**Computed mean nearest-neighbour distance, density of states near the Fermi level and density of crystals that contain sodium**

This table holds the mean nearest-neighbour distance, density of states near the Fermi level and density that I calculated for 7 crystals that contain sodium. The calculations were done with PBE in GPAW. I derived the mean atomic mass from each formula. It is not a calculated result.

| crystal | structure | mean atomic mass (u) | mean nearest-neighbour distance (Å) | DOS within 0.2 eV of the Fermi level (states/eV per atom) | density (g/cm³) |
|---|---|---|---|---|---|
| NaMnSb | P4/nmm | 67 | 2.91 | 0.62 | 4.6 |
| NaCrWS4 | P2/m | 55 | 2.46 | 0.27 | 4.6 |
| NaLiO2 | P4/mmm | 15 | 2.26 | 2.15 | 2.2 |
| NaAlAg3 | P6/mmm | 75 | 2.79 | 0.27 | 6.2 |
| NaNbO2 | R-3m | 37 | 2.22 | 0.36 | 5.5 |
| NaMoS3 | cubic perovskite | 43 | 2.57 | 0.56 | 3.4 |
| Na2Au3 | Immm | 127 | 2.86 | 0.23 | 9.1 |

On the whole, a higher density of states near the Fermi level goes with a lower density in this table. NaNbO2 and NaCrWS4 are an exception. NaNbO2 has the higher density of states near the Fermi level (0.36 states/eV per atom against 0.27 states/eV per atom). Yet its density is higher, at 5.5 g/cm³ against 4.6 g/cm³. Of all the crystals, NaLiO2 has the highest density of states near the Fermi level, at 2.15 states/eV per atom, and Na2Au3 has the lowest, at 0.23 states/eV per atom.